**Crystals that contain tungsten: minimum optical phonon frequency, maximum zone-centre phonon frequency without LO shift, density and mean nearest-neighbour distance**

The following 10 crystals that contain tungsten are listed with their minimum optical phonon frequency, maximum zone-centre phonon frequency without LO shift, density and mean nearest-neighbour distance, as calculated in the unnamed code with LDA.

| crystal | min. optical phonon at Γ (cm⁻¹) | max. phonon at Γ, no LO shift (cm⁻¹) | density (g/cm³) | mean nearest-neighbour distance (Å) |
|---|---|---|---|---|
| WSiGe2O8 (Cmm2) | 165 | 843.5 | 7.147 | 1.83 |
| Ru2W (P-3m1) | -101 | 216.8 | 15.070 | 2.58 |
| WSe2 (P6_3/mmc) | 25 | 310.1 | 9.681 | 2.51 |
| WSiGe2O8 (C2/m) | 151 | 813.7 | 7.240 | 1.84 |
| Ta2W (CdI2 type) | 126 | 171.1 | 18.329 | 2.76 |
| Nb2W (CdI2 type) | 149 | 226.1 | 12.464 | 2.77 |
| WMo2 (P-3m1) | 178 | 243.0 | 13.698 | 2.70 |
| Ta2W (P-3m1) | 124 | 170.8 | 18.320 | 2.76 |
| WMo2 (CdI2 type) | 178 | 243.9 | 13.711 | 2.70 |
| Zn6WO8 (Fm-3m) | 50 | 600.5 | 7.473 | 2.06 |

WSiGe2O8 (Cmm2) has the highest maximum zone-centre phonon frequency without LO shift in the table (843.5 cm⁻¹), Ta2W (P-3m1) the lowest (170.8 cm⁻¹). In most cases, the higher the maximum zone-centre phonon frequency without LO shift, the lower the density. WMo2 (CdI2 type) and Nb2W depart from this. The maximum zone-centre phonon frequency without LO shift of WMo2 (CdI2 type) is higher (243.9 cm⁻¹ against 226.1 cm⁻¹), but its density is higher (13.711 g/cm³ against 12.464 g/cm³).

Phonon frequencies are listed with imaginary values shown as negative numbers. Any negative value therefore indicates that the structure is unstable in this form.